## Data: band gap and ionisation energy of films that contain germanium

7 films that contain germanium, band gap and ionisation energy. All values calculated with PBE in CP2K 2026.2. Structures: relaxed with PBEsol prior to these calculations.

```
crystal,crystal structure,film,band gap (eV),ionisation energy (eV)
SiGe3Sn2(010),Cm,"8.4 Å, H-capped",1.0,4.254
GeSnTe2(11-20),R3m,10.7 Å,0.4,4.270
SiGe2Sn(100),Pmn2_1,"10.3 Å, H-capped",0.9,4.493
SiGeSn(100),Ima2,"8.2 Å, H-capped",1.0,4.518
Si5Ge(010),Imm2,"5.8 Å, H-capped",1.6,4.755
ZnGeN2(11-20),R3m,9.6 Å,0.3,5.367
Ag2GeS3(010),Cmc2_1,6.9 Å,1.3,5.756
```

No clear connection between ionisation energy and band gap is apparent here. SiGe3Sn2(010) and GeSnTe2(11-20) have nearly the same ionisation energy (4.254 eV and 4.270 eV) but clearly different band gaps (1.0 eV and 0.4 eV).